Calculated values of mean nearest-neighbour distance and lattice parameter b for crystals of space group Pmmn that contain nitrogen

For 11 crystals of space group Pmmn that contain nitrogen, we calculated the mean nearest-neighbour distance and lattice parameter b with PBEsol, using VASP 6.6.1. The results are given below.

| crystal | mean nearest-neighbour distance (Å) | b (Å) |
|---|---|---|
| TiAl2N3 | 2.0206 | 4.0963 |
| TiAlN2 | 2.0255 | 4.1104 |
| Al2RuN3 | 2.0087 | 4.1504 |
| Ti2CN | 2.1134 | 4.2448 |
| Ti2NbN3 | 2.1077 | 4.2732 |
| ZrTiN2 | 2.1495 | 4.4153 |
| ScGaN2 | 2.1301 | 4.4384 |
| Hf2CN | 2.2568 | 4.5409 |
| ScInN2 | 2.2405 | 4.5726 |
| HfNbN2 | 2.2104 | 5.4438 |
| HfMoN2 | 2.1761 | 5.5150 |

Of the crystals in the table, Hf2CN has the largest mean nearest-neighbour distance (2.2568 Å) and Al2RuN3 the smallest mean nearest-neighbour distance (2.0087 Å). Where the mean nearest-neighbour distance is larger, the lattice parameter b is usually larger too. Compared with HfMoN2, Hf2CN has a larger mean nearest-neighbour distance (2.2568 Å against 2.1761 Å) but a smaller lattice parameter b (4.5409 Å against 5.5150 Å), contrary to the trend.